**Ionisation energy, minimum direct gap and electron affinity of films with (010) faces**

The table covers 13 films with (010) faces. Their ionisation energy, minimum direct gap and electron affinity were not measured but calculated, using HSE06@PBE as implemented in GPAW 26.7.0. The crystal structures had been relaxed with r2SCAN before these calculations.

```
crystal,crystal structure,film,ionisation energy (eV),minimum direct gap (eV),electron affinity (eV)
HfSiO4(010),Cmmm,9.8 Å,8.02,3.2,5.0
MgCd2S3(010),Imm2,12.2 Å,6.96,2.9,4.0
AlGa2As3(010),Imm2,12.1 Å,5.46,2.0,3.9
Al4SbAs3(010),Cm,8.2 Å,5.58,2.0,3.9
ZnCdSe2(010),Pmc2_1,7.2 Å,6.24,2.4,3.8
PbCl2(010),Pnma,4.5 Å,7.93,4.3,3.7
AlGa3As2P2(010),Cm,3.9 Å,5.95,2.7,3.4
GaAlAs2(010),Cm,4.0 Å,6.04,2.7,3.4
Tl3AsSe2S(010),Cm,9.6 Å,5.08,2.0,3.2
HfO2(010),Pca2_1,15.0 Å,8.24,5.5,2.8
SrSnS2(010),P2_1/c,11.7 Å,4.24,2.3,2.0
LaTaO4(010),P2/c,11.3 Å,7.89,6.1,1.9
KClO3(010),P2_1/m,8.4 Å,7.71,6.9,1.0
```

The ionisation energy was about the same for HfSiO4(010) (8.02 eV) and LaTaO4(010) (7.89 eV), while the minimum direct gap was not: 3.2 eV for HfSiO4(010), 6.1 eV for LaTaO4(010). In most pairs of crystals, the one with the higher ionisation energy also had the larger minimum direct gap. An example that did not follow was HfSiO4(010) against KClO3(010). The ionisation energy was 8.02 eV for HfSiO4(010) and 7.71 eV for KClO3(010), yet the minimum direct gap of HfSiO4(010) (3.2 eV) was smaller than that of KClO3(010) (6.9 eV). Another exception was found for AlGa2As3(010), which had a higher ionisation energy than SrSnS2(010) (5.46 eV and 4.24 eV) but a minimum direct gap that was smaller (2.0 eV and 2.3 eV). The 4 crystals that contain oxygen had a mean minimum direct gap of 5.4 eV, the others one of 2.6 eV.